This table holds the volume per atom and density for 6 crystals that contain germanium. None of it is measured: the numbers were computed with PBEsol+D3, using GPAW 26.7.0. Keep in mind that the mean atomic mass is fixed by the formula and is not an output of the calculations.

| crystal | volume per atom (Å³) | mean atomic mass (u) | density (g/cm³) |
|---|---|---|---|
| Ni3Ge (Cu3Au type) | 10.74 | 62 | 9.6 |
| Fe3Ge (Fm-3m) | 11.06 | 60 | 9.0 |
| Fe2Ge (P6/mmm) | 12.04 | 61 | 8.5 |
| Cu3Ge (P-6m2) | 12.38 | 66 | 8.8 |
| MgAl2Ge2 (P-3m1) | 19.43 | 45 | 3.8 |
| Fe3Ge (Cu3Au type) | 11.35 | 60 | 8.8 |

The largest volume per atom belongs to MgAl2Ge2, with 19.43 Å³, and the smallest volume per atom to Ni3Ge, with 10.74 Å³. There is a rough trend in the table: a higher density mostly comes with a smaller volume per atom.

Take Cu3Ge (density 8.8 g/cm³, volume per atom 12.38 Å³) and Fe2Ge (density 8.5 g/cm³, volume per atom 12.04 Å³). The first has the higher density, but its volume per atom is larger, which goes against the trend. For Cu3Ge the atoms take up more room than for Fe2Ge, yet Cu3Ge is denser. The reason is that its atoms are heavier on average, 66 u compared with 61 u, and density is mean atomic mass over volume per atom.